Listed below are the band gaps of 7 crystals of space group R3m. The numbers come from calculations with PBE0 as the method and VASP 6.6.1 as the code. All calculations start from structures that were relaxed earlier with LDA. No calculation enters the mean atomic mass, which follows from the composition given by each formula.

```
crystal      band gap (eV)  mean atomic mass (u)
GePbTe2                1.3                133.76
HgZnTe2                1.5                130.29
GeSnTe2                1.0                111.63
ZnCdTe2                2.4                108.25
MgZnTe2                3.0                 86.22
Cs2In2Br3F3            4.0                 79.22
Al2CS                  2.4                 24.51
```

No crystal here exceeds Cs2In2Br3F3 in band gap, which reaches 4.0 eV, and none falls below GeSnTe2, which comes to 1.0 eV. As a rule, where the mean atomic mass is higher, the band gap is smaller. Compare MgZnTe2 with Al2CS: although MgZnTe2 has the higher mean atomic mass, 86.22 u as opposed to 24.51 u, its band gap (3.0 eV) is larger than that of Al2CS (2.4 eV).